# Computed distance to the site's neighbours and change in volume per atom across point defects in crystals that contain selenium

Here are calculated values for 10 point defects in crystals that contain selenium, covering distance to the site's neighbours and change in volume per atom, obtained with PET-OMAD-S+D3(BJ) using UPET 0.3.1.

| crystal | crystal structure | defect | mean distance to neighbours (Å) | change in volume (%) |
|---|---|---|---|---|
| Zn3Cd2Se4S | R3m | Ga-doped, cell of 40 atoms | 2.3359 | −0.88 |
| MoTeSe | P-3m1 | S-doped, cell of 24 atoms | 2.3951 | −0.67 |
| HfSe2 | CdI2 type | As-doped, −0.75% biaxial strain in the (0001) plane, cell of 27 atoms | 2.6307 | −0.21 |
| Cd4Hg2SeS5 | Cm | Cl-doped, cell of 36 atoms | 2.7532 | 1.06 |
| BiSbTe2Se | R3m | Zn-doped, cell of 35 atoms | 2.7829 | −1.64 |
| GaInTeSe | R3m | 14.3% I, −1.5% biaxial strain in the (0001) plane | 2.8033 | 0.48 |
| WSeS | Pm | 25% Bi | 2.8450 | 6.44 |
| Bi2Sb2Se3S3 | R3m | As-doped, cell of 30 atoms | 2.8914 | −0.93 |
| Sb2TeSeS | P2/m | 6.25% Hg | 2.8985 | −0.74 |
| Sb4Te3Se3 | C2/m | 8.33% Cl | 2.9187 | 0.48 |

Sorting by distance to the site's neighbours tells little about the change in volume per atom here, as the two do not appear to be related. Sb4Te3Se3 with 8.33% Cl has the largest distance to the site's neighbours in the table at 2.9187 Å, while Ga-doped Zn3Cd2Se4S has the smallest at 2.3359 Å.